### Crystals that contain germanium: Debye temperature and Poisson's ratio

For 8 crystals that contain germanium, Debye temperature and Poisson's ratio as calculated with PET-OMat-S using UPET. Mean atomic mass comes from the formula alone.

| crystal | elastic Debye temperature (K) | Poisson's ratio | mean atomic mass (u) |
|---|---|---|---|
| Si7Ge3 (I-4m2) | 492.7 | 0.210 | 41.4 |
| Be2SiGeAs4 (I-4) | 420.8 | 0.206 | 52.3 |
| Ni7PtSi3Ge (Pm) | 315.0 | 0.388 | 63.6 |
| Si5Ge4Sn3 (P31m) | 336.2 | 0.229 | 65.6 |
| Si4Ge5Pb (R3m) | 302.2 | 0.268 | 68.3 |
| Ni2Ir2Si3Ge (Pm) | 370.8 | 0.321 | 82.3 |
| Pd6SiGe2 (P-6) | 279.8 | 0.371 | 90.2 |
| HfTaSiGe (P2_1/m) | 285.6 | 0.335 | 115.0 |

Si7Ge3 tops the table in Debye temperature with 492.7 K, and Pd6SiGe2 comes last with 279.8 K. On the whole, the higher the mean atomic mass, the lower the Debye temperature. For Ni2Ir2Si3Ge the mean atomic mass is higher than for Ni7PtSi3Ge (82.3 u, 63.6 u), but the Debye temperature is higher (370.8 K, 315.0 K).